The values in the following table are the distance to the site's neighbours and substitution energy of 11 point defects in crystals that contain silicon. I obtained them from r2SCAN calculations carried out in VASP.

| crystal | crystal structure | defect | mean distance to neighbours (Å) | substitution energy (eV) |
|---|---|---|---|---|
| MoSi3C4 | P3m1 | Al-doped, cell of 32 atoms | 1.986 | 0.8 |
| WSiC2 | P6_3mc | Ga-doped, cell of 32 atoms | 2.059 | 0.9 |
| SiC | P6_3mc | Au-doped, cell of 32 atoms | 2.133 | 6.3 |
| Si7Ge2C3 | Cm | In-doped, cell of 36 atoms | 2.479 | 1.3 |
| Si7Ge | P3m1 | Sn-doped, cell of 32 atoms | 2.508 | 0.7 |
| Si5Ge2C | I-4 | Mg-doped, cell of 32 atoms | 2.520 | 2.5 |
| Li2MgSi | P-43m | Pt-doped, cell of 32 atoms | 2.587 | -0.8 |
| RuSi | P2_13 | Ga-doped, cell of 32 atoms | 2.732 | 0.7 |
| Mg2Si | antifluorite | As-doped, cell of 24 atoms | 2.816 | -1.0 |
| TaSi2 | P6_222 | Ge-doped, cell of 27 atoms | 2.866 | 0.5 |
| SrSi2 | P4_132 | La-doped, cell of 48 atoms | 3.258 | -0.1 |

A higher substitution energy mostly goes with a smaller distance to the site's neighbours in this table. The distance to the site's neighbours of Mg-doped Si5Ge2C is larger than that of Al-doped MoSi3C4 (2.520 Å against 1.986 Å), even though Mg-doped Si5Ge2C has the higher substitution energy (2.5 eV against 0.8 eV). No crystal here exceeds the distance to the site's neighbours of La-doped SrSi2, which is 3.258 Å, and none falls below that of Al-doped MoSi3C4, which is 1.986 Å. I compared the 5 crystals that contain carbon with the remainder. Their mean distance to the site's neighbours is 2.235 Å, that of the others 2.795 Å. Each defect is neutral, and its energy is given for exchange of atoms with the pure elements.